This report covers 10 crystals of two elements. Their band gaps were obtained from revPBE calculations carried out in Elk and are given in the following table. All calculations start from structures that had previously been relaxed with PBEsol. The column for mean atomic mass requires no calculation, since it is determined by the formula.

```
crystal             band gap (eV)  mean atomic mass (u)
K2S (antifluorite)          2.714                 36.75
Ga2Sn (P6_3/mmc)            0.000                 86.05
TiO2 (P4_2/nmc)             2.476                 26.62
RbCl (rock salt)            5.373                 60.46
PtGe (NiAs type)            0.000                133.86
TiNi (P4/nmm)               0.000                 53.28
AlF3 (ReO3 type)            7.760                 20.99
ZrC (zinc blende)           0.488                 51.62
VCr (CsCl type)             0.000                 51.47
TaC (rock salt)             0.000                 96.48
```

In general, the higher the mean atomic mass, the smaller the band gap, with some exceptions. RbCl and VCr form an exception: the higher mean atomic mass belongs to RbCl (60.46 u, compared with 51.47 u), whereas its band gap (5.373 eV) is larger than that of VCr (0.000 eV).